### Crystals that contain manganese and their band gap, magnetocrystalline anisotropy energy and net spin moment per atom

We consider here 13 crystals that contain manganese, whose band gap, magnetocrystalline anisotropy energy and net spin moment per atom were computed with LDA in GPAW and are listed in the table that follows. The calculations start from structures that had been relaxed with PBEsol.

| crystal | structure | band gap (eV) | magnetic anisotropy, positive for an easy axis (meV/atom) | net moment per atom (μB) |
|---|---|---|---|---|
| BaSrMn2F12 | R-3m | 1.99 | -0.012 | 0.375 |
| RbMnSb | P4/nmm | 0.53 | 0.165 | 0.000 |
| Mn3Ga | Cu3Au type | 0.00 | 0.000 | 0.988 |
| BaMnF6 | R-3m | 2.01 | -0.012 | 0.375 |
| Mn6AlGa | P4/mmm | 0.00 | -0.091 | 0.567 |
| MnIr3 | Cu3Au type | 0.00 | 0.000 | 0.444 |
| SrMnSeO6 | P312 | 0.38 | 0.013 | 0.333 |
| SrMnSO6 | P312 | 0.60 | 0.019 | 0.333 |
| CsMnSb | P4/nmm | 0.48 | 0.172 | 0.000 |
| KMnSb | P4/nmm | 0.50 | 0.153 | 0.000 |
| CaMn2Bi2 | P-3m1 | 0.00 | -1.264 | 1.546 |
| SrMnF6 | R-3m | 1.95 | -0.012 | 0.375 |
| Mn3FeIr12 | Im-3m | 0.00 | 0.000 | 0.427 |

The extremes of magnetocrystalline anisotropy energy are found in CsMnSb (0.172 meV/atom) and CaMn2Bi2 (-1.264 meV/atom). On the whole, crystals with a higher magnetocrystalline anisotropy energy have a smaller net spin moment per atom, though the tendency is not without exceptions. Compare Mn3Ga with BaSrMn2F12: the magnetocrystalline anisotropy energy is higher for Mn3Ga (0.000 meV/atom, against -0.012 meV/atom), whereas the net spin moment per atom is larger (0.988 μB, against 0.375 μB). In the series KMnSb 0.153 meV/atom, RbMnSb 0.165 meV/atom, CsMnSb 0.172 meV/atom, only one element changes, moving down a group of the periodic table, and the magnetocrystalline anisotropy energy rises at each step.

With LDA, calculated band gaps tend to fall below the measured values.